For 12 crystals that contain boron, the table gives densities of states near the Fermi level as calculated with PBE in CP2K 2026.2. The crystal structures were relaxed beforehand with another method, PBEsol. Only the formula is needed for the mean atomic mass, so this column is not a calculated result.

```
crystal           DOS within 0.2 eV of the Fermi level (states/eV per atom)  mean atomic mass (u)
FeNi3B4 (Cm)                                                          0.370                  34.4
MnMoB2 (I-4m2)                                                        0.328                  43.1
AuSiB (P6_3/mmc)                                                      0.152                  78.6
Re3B (Cmcm)                                                           0.544                 142.4
MnCr2CoB2 (Cm)                                                        0.638                  39.9
NbMoB4 (Pmmm)                                                         0.402                  38.7
TaW2B6 (P6/mmm)                                                       0.443                  68.2
AlAu2BC2 (P-6m2)                                                      0.224                  76.0
MoB4 (Immm)                                                           0.081                  27.8
ScVB2 (P2_1/m)                                                        0.631                  29.4
WMoB2 (I-4m2)                                                         0.326                  75.4
In4BSb2P3 (R3m)                                                       0.158                  80.7
```

MnCr2CoB2 shows the highest density of states near the Fermi level here (0.638 states/eV per atom), MoB4 the lowest (0.081 states/eV per atom). The density of states near the Fermi level does not follow the mean atomic mass in any clear way across these crystals.